The table lists defect formation energy and density of states near the Fermi level for 16 point defects in crystals that contain zirconium. All values were calculated with r2SCAN in the unnamed plane-wave code.

| crystal | crystal structure | defect | defect formation energy (eV) | DOS within 0.4 eV of the Fermi level (states/eV per atom) |
|---|---|---|---|---|
| ZrHf4C5 | C2/m | Hf vacancy (site 2 of 2), cell of 29 atoms | 9.7 | 0.279 |
| Zr5Sn2C3 | R-3m | Zr vacancy (site 3 of 3), cell of 29 atoms | 5.0 | 0.316 |
| Zr2HfTiSi8 | Cm | Zr vacancy (site 2 of 2), cell of 35 atoms | 3.5 | 0.225 |
| ZrTi4N5 | C2/m | N vacancy (next to 6 Ti), cell of 29 atoms | 3.2 | 0.422 |
| ZrTaIr2Si2 | Pmn2_1 | Ir vacancy (site 2 of 2), cell of 23 atoms | 3.1 | 0.479 |
| Zr2HfTi2N5 | Cm | Zr vacancy (site 2 of 2), cell of 29 atoms | 2.4 | 0.271 |
| Zr2Hf2NbN5 | R3m | N vacancy (next to 3 Hf and 3 Nb), cell of 39 atoms | 2.4 | 0.325 |
| ZrHfN2 | Pm | Hf vacancy (site 3 of 3), cell of 23 atoms | 2.2 | 0.253 |
| Zr3Ag | Cu3Au type | Zr vacancy (site 2 of 2), cell of 31 atoms | 1.7 | 1.256 |
| Zr2Hf2TiN5 | R3m | H interstitial, cell of 41 atoms | 1.4 | 0.310 |
| ZrSi2 | Cmcm | Si vacancy (next to 4 Si and 4 Zr), cell of 53 atoms | 1.4 | 0.209 |
| ZrTa2C3 | P-3m1 | C vacancy (next to 3 Ta and 3 Zr), cell of 23 atoms | 1.4 | 0.295 |
| Zr4WC5 | R-3m | C vacancy (site 1 of 3), cell of 29 atoms | 1.2 | 0.242 |
| ZrH | P4_2/mmc | H interstitial, cell of 33 atoms | 0.2 | 0.476 |
| Zr2PtIr3Si4 | P-4m2 | Pt-on-Ir antisite (5-fold site), cell of 30 atoms | −0.1 | 0.347 |
| Zr3NbC2N2 | R-3m | Zr-on-Nb antisite, cell of 32 atoms | −0.6 | 0.297 |

The highest density of states near the Fermi level in the table belongs to the Zr vacancy in Zr3Ag. The lowest belongs to the Si vacancy in ZrSi2. Knowing the density of states near the Fermi level of a crystal here does not help to guess its defect formation energy.

The defect energies assume neutral defects. The reference for exchanged atoms is the pure elements.